Band gaps for a set of crystals that contain oxygen

The entries in the table are the band gaps of 10 crystals that contain oxygen, computed with r2SCAN in GPAW 26.7.0. The mean atomic mass is simply obtained from the formula, whereas the other values come from the calculations.

| crystal | band gap (eV) | mean atomic mass (u) |
|---|---|---|
| ZrTiO4 (P2_1/m) | 3.934 | 33.85 |
| MgAlInO4 (Imma) | 3.388 | 32.87 |
| CaGeO3 (Pnma) | 2.726 | 32.14 |
| Hf2GeSnO8 (Cmmm) | 2.649 | 56.36 |
| KAgO (I4/mmm) | 1.909 | 54.32 |
| MgGeO3 (Cm) | 0.892 | 28.99 |
| Ca2CuO3 (Immm) | 0.000 | 31.95 |
| Sr2CdGeO5 (Pmm2) | 0.000 | 48.92 |
| K2TiMoO6 (P4/mmm) | 0.000 | 31.80 |
| TiTaNb2O8 (Pmmm) | 0.000 | 45.22 |

Between the band gap and the mean atomic mass there is no clear relation in this table.